The table below gives the volume per atom and density of 10 crystals that contain bismuth, calculated with r2SCAN in VASP 6.6.1. One column is not a result of the calculations at all: the mean atomic mass is given by the formula.

```
crystal            structure  mean atomic mass (u)  volume per atom (Å³)  density (g/cm³)
AlBiO3                  Imma                  56.8                 10.77            8.752
Bi2Se                  P-3m1                 165.6                 31.67            8.685
BiSb               rock salt                 165.4                 32.07            8.562
LiBi               NiAs type                 108.0                 23.12            7.752
ScBiO3      cubic perovskite                  60.4                 13.26            7.562
TaBi2AsO8               P2/c                  66.8                 15.02            7.387
InBi3Te5Se                Cm                 145.9                 34.46            7.030
Rb2NbBiO6              Fm-3m                  56.9                 14.04            6.725
CsMnBi                P4/nmm                 132.3                 36.55            6.009
Ga4BiSb3                Pmm2                 106.6                 29.64            5.975
```

You will see that volume per atom and mean atomic mass tend to rise together: where the volume per atom is larger, the mean atomic mass is mostly higher as well. CsMnBi and Bi2Se run against this: CsMnBi has the larger volume per atom (36.55 Å³ against 31.67 Å³), yet its mean atomic mass is lower (132.3 u against 165.6 u). The 4 crystals that contain oxygen have a mean volume per atom of 13.27 Å³. For the others the mean is 31.25 Å³. The volume per atom runs from 10.77 Å³ for AlBiO3 up to 36.55 Å³ for CsMnBi.